Below you'll find 7 crystals that contain vanadium with their band gap on the k-point mesh, maximum atomic spin moment, volume per atom and formation energy. These are calculated values. The method was PBE+U, run in VASP. Gaps under 0.1 eV are given as zero.

```
crystal             gap on the k-point mesh (eV)  max. spin moment of an atom (μB)  volume per atom (Å³)  formation energy (eV/atom)
VCuAg6F12 (R-3)                             0.00                              1.80                 15.73                      -1.754
Ca3VRuO7 (I4mm)                             0.00                              0.97                 12.20                      -2.670
Na3V6O13 (C2/m)                             0.35                              1.48                 11.83                      -2.377
V2ZnCuO7 (C2)                               0.69                              0.59                 14.08                      -1.986
V2Fe2O7 (Fdd2)                              1.82                              3.72                 14.02                      -2.098
Cs2V2Sb2O7 (P-3m1)                          1.99                              1.83                 22.52                      -2.091
V2CrFeO8 (C2/m)                             2.05                              4.30                 12.57                      -2.203
```

Crystals with a larger band gap on the k-point mesh mostly have a larger maximum atomic spin moment as well. It is a tendency, not a strict rule. Against this, V2ZnCuO7 has a larger band gap on the k-point mesh than VCuAg6F12 (0.69 eV against 0.00 eV). Its maximum atomic spin moment, 0.59 μB, is smaller than that of VCuAg6F12, 1.80 μB. V2CrFeO8 comes out with the largest maximum atomic spin moment, 4.30 μB. At the other end is V2ZnCuO7, with 0.59 μB. Keep in mind that these calculations say nothing about whether each crystal can actually be made. A few are known only on paper.